# Volume per atom and lattice parameter c of crystals of space group P31m that contain carbon

Calculations with PBEsol, run in the unnamed code, provide the volume per atom and lattice parameter c of the 9 crystals of space group P31m that contain carbon listed below.

```
crystal	volume per atom (Å³)	c (Å)
NbV5C3	11.2	4.5730
Hf5NbC3	15.6	5.2130
Ti5NbC3	13.0	4.8821
Si3Ge2PbC6	11.9	5.3117
Si2SnC	17.2	6.0908
Ta5NbC3	13.6	4.9260
SiSn5C6	14.8	5.6827
Si6Ge5C	18.9	6.1951
Si6GeC5	11.7	5.2718
```

Among the crystals in the table, Si6Ge5C has the largest volume per atom, at 18.9 Å³, while NbV5C3 has the smallest, at 11.2 Å³. As a rule, those crystals whose lattice parameter c is larger also have a volume per atom that is larger. An exception is Si3Ge2PbC6 compared with Hf5NbC3. Its lattice parameter c is larger: 5.3117 Å versus 5.2130 Å. Its volume per atom is smaller: 11.9 Å³ versus 15.6 Å³.